The table below collects the band gap and ionisation energy of 10 films with (001) faces, all of which were calculated at the WC level with Quantum ESPRESSO. Structural relaxation preceded the calculations and was performed with r2SCAN.

```
crystal,crystal structure,film,band gap (eV),ionisation energy (eV)
HfMoN2O2(001),C2/m,13.0 Å,1.219,7.029
Li4PH(001),I4_1/a,6.0 Å,1.549,3.381
MoPbO4(001),I4_1/a,12.0 Å,2.659,7.047
ZnWO4(001),P2/c,12.3 Å,2.747,7.724
Ta2O5(001),C2/c,8.0 Å,3.050,8.342
NaH(001),rock salt,7.2 Å,3.231,4.111
CaMoO4(001),I4_1/a,8.5 Å,3.373,7.392
SrZrO3(001),Pnma,8.6 Å,3.517,5.775
MgO(001),rock salt,6.3 Å,3.585,5.229
BiPO4(001),Cmcm,10.8 Å,3.848,7.208
```

Of the crystals in the table, BiPO4(001) has the largest band gap, at 3.848 eV, while HfMoN2O2(001) has the smallest, at 1.219 eV. Across the table, the ionisation energy and the band gap appear largely unrelated. A similar ionisation energy does not guarantee a similar band gap: HfMoN2O2(001) and MoPbO4(001), with 7.029 eV and 7.047 eV, have band gaps of 1.219 eV and 2.659 eV.